The values in this table are electron affinity and band gap for 15 films with (001) faces, calculated in VASP at the HSEsol level. For the structures themselves, a relaxation with PBEsol was done first, and these calculations start from it.

| crystal | crystal structure | film | electron affinity (eV) | band gap (eV) |
|---|---|---|---|---|
| TiO2(001) | P4_2/mnm | 4.4 Å | 3.517 | 2.9 |
| SnPb2S3(001) | Immm | 12.4 Å | 3.205 | 1.0 |
| Sr3Cd2S5(001) | – | 15 Å, Cd at the surface | 5.342 | 1.2 |
| Sr3Zn2S5(001) | – | 15 Å, Zn at the surface | 5.977 | 1.0 |
| RhAsTe(001) | P2_13 | 12.3 Å | 4.645 | 0.5 |
| BeO(001) | P4_2/mnm | 4.0 Å | 1.608 | 6.4 |
| TiGe2O6(001) | C2 | 17.3 Å | 4.231 | 5.4 |
| SnF2(001) | P2_12_12_1 | 8.2 Å | 1.902 | 4.6 |
| ZnO(001) | rock salt | 10.7 Å | 3.837 | 2.4 |
| SiGe(001) | Pmma | 22.2 Å, H-capped | 3.635 | 1.3 |
| AlGaCu2O4(001) | Pnnm | 7.3 Å | 3.229 | 2.4 |
| In3Au2I5(001) | – | 12 Å, Au at the surface | 4.330 | 1.7 |
| PbF2(001) | P2_12_12_1 | 8.0 Å | 1.716 | 5.7 |
| HfTiO4(001) | P2/c | 7.6 Å | 3.301 | 3.8 |
| Sr2TiO4(001) | I4/mmm | 6.3 Å | 1.614 | 3.4 |

In most cases, a crystal whose electron affinity is larger has a band gap that is smaller. TiGe2O6(001) and SnPb2S3(001) are a case where the trend breaks. Although TiGe2O6(001) has the larger electron affinity, at 4.231 eV versus 3.205 eV, its band gap is larger, at 5.4 eV versus 1.0 eV. Compare BeO(001) with Sr2TiO4(001): the electron affinity is 1.608 eV versus 1.614 eV, nearly equal, but the band gap is 6.4 eV versus 3.4 eV.